Calculated values of work function and mean nearest-neighbour distance are given below for 9 films with (001) faces. All calculations were performed with PBEsol in Quantum ESPRESSO.

```
crystal       crystal structure                     film  work function (eV)  mean nearest-neighbour distance (Å)
TiN(001)              rock salt                    8.4 Å               2.820                                 2.03
HfTi4N5(001)               Immm                   15.1 Å               3.122                                 2.06
Al2Cu(001)                 P2/m                    6.6 Å               4.327                                 2.63
NiSi(001)                  Pnma                    8.3 Å               4.469                                 2.26
Co(001)                     fcc                   15.6 Å               4.802                                 2.43
Nb3Au2(001)              I4/mmm                   22.7 Å               4.888                                 2.82
ZnPt(001)                 P2_13                    4.9 Å               4.957                                 2.51
IrO2(001)              I4_1/amd                    9.6 Å               5.032                                 1.97
Co2Ir(001)                    –  10 Å, Ir at the surface               5.532                                 2.45
```

No clear relation between the mean nearest-neighbour distance and the work function is seen in this table. The largest mean nearest-neighbour distance in the table is found for Nb3Au2(001) (2.82 Å), the smallest for IrO2(001) (1.97 Å).